Computed energy above the bulk and band gap: sheets that contain lead

GPAW calculations with PBE+D3(BJ) give the energy above the bulk and band gap listed here for 8 sheets that contain lead.

```
crystal              form  energy above the bulk (J/m²)  band gap (eV)
Sn2Pb2Se3S3      2 layers                           0.4           0.00
HfPbPN           2 layers                           0.8           0.00
ZrPbPBr      single layer                           0.4           0.00
TaPbPCl          3 layers                           0.4           0.00
Sn3PbO4          3 layers                           0.6           0.50
ZnPbTeSe         2 layers                           0.3           0.97
ZnPbSe2      single layer                           0.3           1.40
TiPbBr6          2 layers                           0.2           1.44
```

- The energy above the bulk and the band gap tend to move in opposite directions: a higher energy above the bulk mostly comes with a smaller band gap.
- The trend fails for Sn3PbO4 against Sn2Pb2Se3S3. Energy above the bulk: 0.6 J/m² and 0.4 J/m². Band gap: 0.50 eV and 0.00 eV. So Sn3PbO4 has the higher energy above the bulk, yet its band gap is larger.
- 3 crystals here contain phosphorus. Their band gap averages 0.00 eV, against 0.86 eV for the others.